This data set holds 8 sheets that contain bromine with their electron affinity and ionisation energy, all calculated with r2SCAN+D3(BJ) using VASP.

| crystal | form | electron affinity (eV) | ionisation energy (eV) |
|---|---|---|---|
| AuBr | 2 layers | 3.5 | 5.505 |
| BiBrO | 3 layers | 4.8 | 7.427 |
| MoTe4Br | 2 layers | 4.0 | 5.130 |
| ZrPbBr6 | 3 layers | 4.2 | 7.210 |
| Mg4I5Br3 | 2 layers | 2.4 | 6.759 |
| CdBr2 | parallel, Br over Cd | 3.9 | 7.584 |
| ZrBrN | 2 layers | 4.5 | 6.698 |
| ZnCdBr2Cl2 | single layer | 3.3 | 7.569 |

The ionisation energy was highest for CdBr2 and lowest for MoTe4Br, with values of 7.584 eV and 5.130 eV. The table showed no evident trend linking the electron affinity to the ionisation energy.